**Density of states near the Fermi level, work function, surface energy and mean nearest-neighbour distance computed for films with (10-10) faces that contain carbon**

The density of states near the Fermi level, work function, surface energy and mean nearest-neighbour distance given below for 10 films with (10-10) faces that contain carbon come from calculations with r2SCAN in the unnamed code.

<table>
<tr><th>crystal</th><th>crystal structure</th><th>film</th><th>DOS within 0.2 eV of the Fermi level (states/eV per atom)</th><th>work function (eV)</th><th>surface energy (J/m²)</th><th>mean nearest-neighbour distance (Å)</th></tr>
<tr><td>Ta2NbC3(10-10)</td><td>P-3m1</td><td>5.5 Å</td><td>0.299</td><td>4.25</td><td>3.4</td><td>2.04</td></tr>
<tr><td>WC(10-10)</td><td>wurtzite</td><td>10.8 Å</td><td>0.309</td><td>4.33</td><td>1.8</td><td>1.99</td></tr>
<tr><td>NbSiC2(10-10)</td><td>P6_3mc</td><td>13.7 Å</td><td>0.319</td><td>3.88</td><td>1.5</td><td>1.93</td></tr>
<tr><td>Ti3CN2(10-10)</td><td>P-3m1</td><td>7.9 Å</td><td>0.390</td><td>3.95</td><td>3.2</td><td>1.98</td></tr>
<tr><td>Ti2CN(10-10)</td><td>R-3m</td><td>4.3 Å</td><td>0.467</td><td>3.99</td><td>3.5</td><td>1.96</td></tr>
<tr><td>Ta2AlC(10-10)</td><td>P6_3/mmc</td><td>8.0 Å</td><td>0.491</td><td>4.28</td><td>3.1</td><td>2.28</td></tr>
<tr><td>TaVC2(10-10)</td><td>R-3m</td><td>3.6 Å</td><td>0.534</td><td>3.90</td><td>2.9</td><td>2.02</td></tr>
<tr><td>Mo2C(10-10)</td><td>P-31m</td><td>13.5 Å</td><td>0.691</td><td>4.39</td><td>3.2</td><td>2.08</td></tr>
<tr><td>V2AlC(10-10)</td><td>P6_3/mmc</td><td>7.5 Å</td><td>0.802</td><td>4.08</td><td>3.3</td><td>2.15</td></tr>
<tr><td>Ti2GaC(10-10)</td><td>P6_3/mmc</td><td>5.3 Å</td><td>0.827</td><td>4.43</td><td>2.6</td><td>2.22</td></tr>
</table>

The mean nearest-neighbour distance and the work function broadly rise together: a larger mean nearest-neighbour distance usually comes with a larger work function. A counterexample is V2AlC(10-10), whose mean nearest-neighbour distance (2.15 Å) is larger than that of WC(10-10) (1.99 Å) but whose work function (4.08 eV) is smaller than the value for WC(10-10) (4.33 eV). At one end of the range sits Ti2GaC(10-10), whose work function is 4.43 eV, and at the other end sits NbSiC2(10-10), with 3.88 eV.